## A table of maximum zone-centre phonon frequency without LO shift and minimum optical phonon frequency for crystals of space group P4/mmm

We look at 7 crystals of space group P4/mmm in this table. The columns hold the maximum zone-centre phonon frequency without LO shift and minimum optical phonon frequency. Every value was calculated with UPET using PET-MAD-S 1.6.

| crystal | max. phonon at Γ, no LO shift (cm⁻¹) | min. optical phonon at Γ (cm⁻¹) |
|---|---|---|
| TaNbN2 | 427.6 | -313.7 |
| InAuSn2 | 128.1 | -31.2 |
| Cs2GeSnI6 | 122.3 | -98.7 |
| K2BrCl | 146.0 | 52.6 |
| Rb2CdPbI6 | 134.0 | -36.0 |
| BaZrIn6 | 149.4 | 24.6 |
| Zn2CoAg | 241.0 | 92.1 |

For TaNbN2 the maximum zone-centre phonon frequency without LO shift is 427.6 cm⁻¹. No crystal in the table goes above that. For Cs2GeSnI6 it is 122.3 cm⁻¹, and none goes below. Look at the minimum optical phonon frequency and maximum zone-centre phonon frequency without LO shift columns side by side. No clear trend appears in this set.

Read the minus signs in this table with care. Each negative phonon frequency marks an imaginary frequency. So the structure, in this form, is not stable.